The table covers 12 silicon vacancies. Its columns give the defect formation energy and outward shift of the neighbours, as calculated with PBEsol in VASP.

```
crystal    crystal structure                                                                 defect  defect formation energy (eV)  mean outward shift of neighbours (Å)
Si4SnC5                 P3m1                             Si vacancy (site 4 of 4), cell of 29 atoms                           7.8                                  0.25
Si5SnC6                 P3m1                             Si vacancy (site 2 of 5), cell of 47 atoms                           7.2                                  0.26
Si6GeC5                   R3                             Si vacancy (site 1 of 4), cell of 23 atoms                           5.3                                  0.62
Cr3Si                  Pm-3n                                           Si vacancy, cell of 31 atoms                           4.2                                 -0.06
NdRh2Si2              I4/mmm                                           Si vacancy, cell of 24 atoms                           3.5                                  0.04
HfTa2Si6                C222                            Si vacancy (10-fold site), cell of 35 atoms                           3.0                                 -0.02
WMoSi4                  C2/m              Si vacancy (next to 3 Mo, 5 Si and 2 W), cell of 35 atoms                           3.0                                 -0.03
WSi2                    Immm  Si vacancy, −0.5% biaxial strain in the (100) plane, cell of 26 atoms                           2.9                                 -0.02
Si9Ge                    R3m                             Si vacancy (site 9 of 9), cell of 29 atoms                           2.6                                 -0.32
ZrSiS                   Cmme  Si vacancy, +1.6% biaxial strain in the (110) plane, cell of 23 atoms                           2.3                                 -0.01
Ti2SiGe                 Pmmm                                           Si vacancy, cell of 31 atoms                           2.1                                 -0.02
Si5Ge3Sn4                 Cm                             Si vacancy (site 1 of 5), cell of 35 atoms                           1.3                                 -0.42
```

Most crystals with a higher defect formation energy also show a larger outward shift of the neighbours. The tendency does not hold for the Si vacancy in Cr3Si and the Si vacancy in ZrSiS. The defect formation energy of the Si vacancy in Cr3Si is higher: 4.2 eV against 2.3 eV. But its outward shift of the neighbours is smaller: -0.06 Å against -0.01 Å. Averaged over the 3 crystals that contain carbon, the outward shift of the neighbours is 0.38 Å. Averaged over the others, it is -0.10 Å.

Each defect is neutral. Its energy is given for atoms exchanged with the pure elements.